The net spin moment per atom and mean nearest-neighbour distance of films that contain germanium

The table lists the net spin moment per atom and mean nearest-neighbour distance of 6 films that contain germanium, calculated with PBE in the unnamed plane-wave code.

```
crystal	crystal structure	film	net moment per atom (μB)	mean nearest-neighbour distance (Å)
Mn3Fe3Si4Ge8(100)	–	9 Å, Si at the surface	0.51	2.380
VNi2Pd2Si2Ge(010)	–	12 Å, V at the surface	0.37	2.389
BaMnCoGe2(010)	Fdd2	5.3 Å	0.80	2.571
TiW3Si3Ge2(110)	–	14 Å, Ti at the surface	0.12	2.598
TiAgGe(10-10)	P-62m	5.8 Å	0.07	2.620
NbMnGe4(100)	C2/m	16.8 Å	0.31	2.645
```

Among the crystals listed, BaMnCoGe2(010) has the largest net spin moment per atom, at 0.80 μB, and TiAgGe(10-10) the smallest net spin moment per atom, at 0.07 μB. On the whole, the mean nearest-neighbour distance falls as the net spin moment per atom rises, though the trend admits exceptions. One departure from the trend concerns BaMnCoGe2(010) and Mn3Fe3Si4Ge8(100). The net spin moment per atom is 0.80 μB for BaMnCoGe2(010) and 0.51 μB for Mn3Fe3Si4Ge8(100), while the mean nearest-neighbour distance is 2.571 Å and 2.380 Å respectively, so the mean nearest-neighbour distance of BaMnCoGe2(010) is larger. Of the entries, 3 contain manganese. Their net spin moment per atom averages 0.54 μB, against 0.19 μB for the others.